# Calculated values of layer spacing and band gap across sheets that contain indium

Using r2SCAN+rVV10 as implemented in VASP, we computed the layer spacing and band gap of 6 sheets that contain indium. The table below summarizes these values.

| crystal | form | layer spacing (Å) | band gap (eV) |
|---|---|---|---|
| In2GeTe4 | 2 layers | 13.6040 | 0.00 |
| GaInSe3 | 2 layers | 9.6322 | 0.00 |
| InTe | 2 layers | 8.9977 | 1.34 |
| InSe | 3 layers | 8.4865 | 1.27 |
| In2SeS | 2 layers | 8.3634 | 1.66 |
| GaInS2 | 3 layers | 8.0287 | 1.85 |

There is a broad tendency for the band gap to be smaller in crystals whose layer spacing is larger. The trend does not hold for InTe and InSe. Although the layer spacing of InTe, 8.9977 Å, is larger than that of InSe, 8.4865 Å, its band gap is larger, at 1.34 eV against 1.27 eV.